# Crystals that contain tellurium with their calculated density and volume per atom

The table lists the density and volume per atom of 8 crystals that contain tellurium. All values were calculated with PBE+D3(BJ) in VASP.

| crystal | structure | density (g/cm³) | volume per atom (Å³) |
|---|---|---|---|
| PtTeS | P3m1 | 9.77 | 20.108 |
| NbWTe2S2 | Pm | 7.79 | 21.169 |
| WMoTe4 | C2/m | 9.04 | 24.201 |
| Hf4TeSe6S | P3m1 | 7.66 | 24.342 |
| Hf2TeSe3 | Pm | 7.82 | 25.519 |
| ZrTeSe | P-3m1 | 6.22 | 26.484 |
| NbBiTe4 | Pmn2_1 | 7.44 | 30.216 |
| Te5Se | C2 | 6.45 | 30.756 |

The density mostly runs against the volume per atom. A larger volume per atom usually comes with a lower density. Not every crystal fits. WMoTe4 has the larger volume per atom (24.201 Å³, against 21.169 Å³ for NbWTe2S2) but the higher density (9.04 g/cm³, against 7.79 g/cm³). The mean atomic mass explains the difference. For WMoTe4 it is 131.7 u, for NbWTe2S2 it is 99.3 u. That is enough to make WMoTe4 the denser crystal, even with its larger volume per atom. The volume per atom ranges from 20.108 Å³ for PtTeS to 30.756 Å³ for Te5Se. Crystals that contain sulfur, 3 in all, average 21.873 Å³ in volume per atom, against 27.435 Å³ for the rest.